For 9 crystals of space group P-43m that contain sulfur, the lattice parameter a and band gap were calculated with WC, using SIESTA, and are collected in the table that follows.

```
crystal   a (Å)  band gap (eV)
Hg4Te3S  6.3071           0.00
Hg4Se3S  6.1328           0.00
Hg4SeS3  5.9943           0.00
Zn4Te3S  5.9458           1.11
Cd4SeS3  5.8685           0.99
ZnCd3S4  5.7283           1.35
Zn4TeS3  5.5837           1.28
TaCu3S4  5.4673           1.95
VCu3S4   5.3329           1.05
```

- The band gap and the lattice parameter a tend to move in opposite directions: where the band gap is larger, the lattice parameter a is mostly smaller.
- The tendency does not hold in every case. Compare ZnCd3S4 and VCu3S4: the former has the larger band gap (1.35 eV against 1.05 eV), but its lattice parameter a is larger (5.7283 Å against 5.3329 Å).
- For the 3 crystals that contain mercury, the mean band gap amounts to 0.00 eV, compared with 1.29 eV for the remainder of the table.

It is well known that WC tends to give band gaps smaller than those measured.